Table of work function and density of states near the Fermi level for films with (110) faces

The table covers 9 films with (110) faces. Each row gives the work function and density of states near the Fermi level as calculated with PW91 in VASP. Before these calculations, the structures had been relaxed with PBE.

| crystal | crystal structure | film | work function (eV) | DOS within 0.2 eV of the Fermi level (states/eV per atom) |
|---|---|---|---|---|
| CoN(110) | zinc blende | 7.5 Å | 5.235 | 0.766 |
| TiSi2(110) | Cmcm | 10.3 Å | 3.401 | 0.463 |
| NbC(110) | zinc blende | 6.8 Å | 3.976 | 0.325 |
| ZrN(110) | rock salt | 11.4 Å | 2.812 | 0.426 |
| LaIr2As2(110) | P4/nmm | 8.7 Å | 4.005 | 0.528 |
| VCo2Si(110) | Heusler | 8.0 Å | 4.683 | 0.847 |
| TiAlCu2(110) | P4mm | 10.3 Å | 4.263 | 0.768 |
| AlNi(110) | CsCl type | 8.2 Å | 4.796 | 0.507 |
| CoCuAs4(110) | P-1 | 11.6 Å | 4.827 | 0.533 |

There is a tendency for the work function to be larger where the density of states near the Fermi level is higher. VCo2Si(110) has a higher density of states near the Fermi level than CoN(110) (0.847 states/eV per atom vs. 0.766 states/eV per atom), yet the work function of VCo2Si(110) is smaller: 4.683 eV vs. 5.235 eV. The extremes of the density of states near the Fermi level are VCo2Si(110) at 0.847 states/eV per atom and NbC(110) at 0.325 states/eV per atom.